The following table summarizes the substitution energy, change in volume per atom and distance to the site's neighbours calculated for 17 point defects in crystals that contain lithium, where every calculation used r2SCAN+rVV10 in the unnamed code.

| crystal | crystal structure | defect | substitution energy (eV) | change in volume (%) | mean distance to neighbours (Å) |
|---|---|---|---|---|---|
| Li2TiF6 | P4_2/mnm | Bi-doped, cell of 36 atoms | 8.221 | 4.397 | 2.12 |
| LiNbO2 | P6_3/mmc | Br-doped, cell of 32 atoms | 6.479 | 26.560 | 2.97 |
| Li3AsO4 | Pmn2_1 | N-doped, cell of 32 atoms | 5.232 | 0.978 | 1.96 |
| LiNbO3 | R3c | Sn-doped, cell of 40 atoms | 5.041 | 4.891 | 2.39 |
| Li2O | Pnma | Ni-doped, cell of 48 atoms | 3.640 | 1.170 | 2.15 |
| LiCl | Immm | S-doped, +1.5% biaxial strain in the (110) plane, cell of 54 atoms | 3.390 | −0.333 | 2.58 |
| LiO | P6_3/mmc | Fe-doped, cell of 72 atoms | 3.009 | 0.695 | 2.03 |
| LiLa2FeO6 | R-3 | Rh-doped, cell of 40 atoms | 2.681 | 1.755 | 1.93 |
| CsLiMoO4 | F-43m | Mg-doped, cell of 28 atoms | 0.882 | 2.461 | 1.90 |
| LiTaO3 | R3c | Sc-doped, cell of 40 atoms | 0.018 | 2.566 | 2.14 |
| CaLiSn | P-6m2 | Zn-doped, cell of 36 atoms | −0.030 | −0.719 | 2.77 |
| Li5Al4 | C2/m | Pb-doped, cell of 72 atoms | −0.115 | 0.889 | 3.00 |
| Li2MgBi | P4/mmm | Sb-doped, cell of 32 atoms | −0.339 | −0.864 | 3.04 |
| BaLiP | P-62m | Se-doped, cell of 27 atoms | −0.444 | 0.204 | 3.12 |
| Li2GeO3 | Cmc2_1 | Al-doped, cell of 36 atoms | −0.893 | −0.172 | 1.75 |
| Li7Pb2 | Cmmm | Sb-doped, cell of 36 atoms | −1.179 | −0.516 | 3.09 |
| LiNiCu2 | P4/mmm | Ga-doped, cell of 32 atoms | −1.262 | 0.634 | 2.51 |

In general, a higher substitution energy goes along with a larger change in volume per atom in this set. This trend does not hold for every pair, however. Of S-doped LiCl and Pb-doped Li5Al4, S-doped LiCl has the higher substitution energy (3.390 eV against −0.115 eV), yet its change in volume per atom (−0.333 %) is smaller than that of Pb-doped Li5Al4 (0.889 %). Among the crystals in the table, Bi-doped Li2TiF6 has the highest substitution energy (8.221 eV), whereas Ga-doped LiNiCu2 has the lowest (−1.262 eV).

We treat the defects as neutral and give their energies for the exchange of atoms with the pure elements.